**Computed density, mean nearest-neighbour distance and formation energy of selected crystals of space group P3m1 that contain arsenic**

The table below lists the density, mean nearest-neighbour distance and formation energy of 7 crystals of space group P3m1 that contain arsenic, as calculated with LDA in CP2K 2026.2. The mean atomic mass is included for reference. It is derived from the composition, not calculated.

```
crystal     density (g/cm³)  mean atomic mass (u)  mean nearest-neighbour distance (Å)  formation energy (eV/atom)
Al8Sb3As4N             4.07                  55.9                               2.3881                     -0.3024
Ga8Sb3As4N             5.62                  77.3                               2.3941                     -0.1234
Al3SbAsN               4.13                  48.6                               2.2061                     -0.3138
Ga6SbAs5               5.47                  76.2                               2.4452                     -0.2799
Ga2B3SbAs6             6.12                  61.9                               2.2363                      0.2399
VAsCl                  5.15                  53.8                               2.3846                     -0.6633
B8Sb3As4N              5.69                  47.8                               2.0157                      0.3041
```

A tendency can be seen for the mean nearest-neighbour distance to be larger in those crystals whose mean atomic mass is higher. An exception is Ga8Sb3As4N compared with Ga6SbAs5: its mean atomic mass is higher, 77.3 u against 76.2 u, yet its mean nearest-neighbour distance, 2.3941 Å, is smaller than the 2.4452 Å of Ga6SbAs5. The largest mean nearest-neighbour distance in the table belongs to Ga6SbAs5 (2.4452 Å), the smallest to B8Sb3As4N (2.0157 Å). Going down the group in the series B8Sb3As4N 2.0157 Å, Al8Sb3As4N 2.3881 Å, Ga8Sb3As4N 2.3941 Å, the mean nearest-neighbour distance rises at each step.